# Calculated substitution energy and maximum gap near the Fermi level for bromine-doped crystals

Here we report the substitution energy and maximum gap near the Fermi level for 13 bromine-doped crystals, all calculated with rev-vdW-DF2 using VASP 6.6.1.

```
crystal	crystal structure	defect	substitution energy (eV)	max. gap near the Fermi level (eV)
WTe2	P6_3/mmc	Br-doped, cell of 24 atoms	0.1	0.20
GeSb2Se4	R3m	Br-doped, cell of 28 atoms	-0.3	0.23
PbSb2Te4	R-3m	Br-doped, cell of 28 atoms	-0.2	0.26
W2TeSe2S	P3m1	Br-doped, cell of 24 atoms	1.3	0.34
WSeS	P-3m1	Br-doped, cell of 24 atoms	1.3	0.36
ZrHf3Se5S3	Cm	Br-doped, cell of 24 atoms	-0.4	0.41
Mo2Te3Se	P3m1	Br-doped, cell of 24 atoms	0.4	0.45
ZrSnSeS3	P3m1	Br-doped, cell of 24 atoms	-0.6	0.57
Sc2Ge2Te5	P-3m1	Br-doped, cell of 36 atoms	0.3	0.65
PtSn2S6	C2/m	Br-doped, cell of 27 atoms	0.4	0.83
Sc2Ge2S5	P-3m1	Br-doped, cell of 36 atoms	1.1	0.84
ZnPbS2	R3m	Br-doped, cell of 28 atoms	0.1	0.98
SbSeI	P2_1/c	Br-doped, cell of 36 atoms	-0.2	1.23
```

The table's largest maximum gap near the Fermi level belongs to Br-doped SbSeI (1.23 eV), its smallest to Br-doped WTe2 (0.20 eV). The substitution energy varies without any clear dependence on the maximum gap near the Fermi level. Averaged over the 3 crystals that contain tungsten, the maximum gap near the Fermi level comes to 0.30 eV. The other crystals give a mean of 0.65 eV.

Defect energies here refer to neutral defects, with atoms exchanged with the pure elements.